This table contains calculated values of net spin moment per atom and degree of spin polarisation near the Fermi level for 8 crystals of space group I4mm that contain oxygen. All calculations were done in Quantum ESPRESSO using PBE.

```
crystal  net moment per atom (μB)  degree of spin polarisation (%)
KLaCrO4                     0.286                           100.00
NaLuVO4                     0.117                            88.80
NaLaVO4                     0.118                            88.28
SrMgVO4                     0.122                            83.96
SrVCdO4                     0.124                            80.46
SrVZnO4                     0.110                            77.32
Fe2NiNO                     1.408                            62.37
KLaMoO4                     0.210                            47.91
```

No clear relation between the net spin moment per atom and the degree of spin polarisation near the Fermi level can be seen in this table. For the 5 crystals that contain vanadium, the mean net spin moment per atom is 0.118 μB. The rest have a mean of 0.635 μB.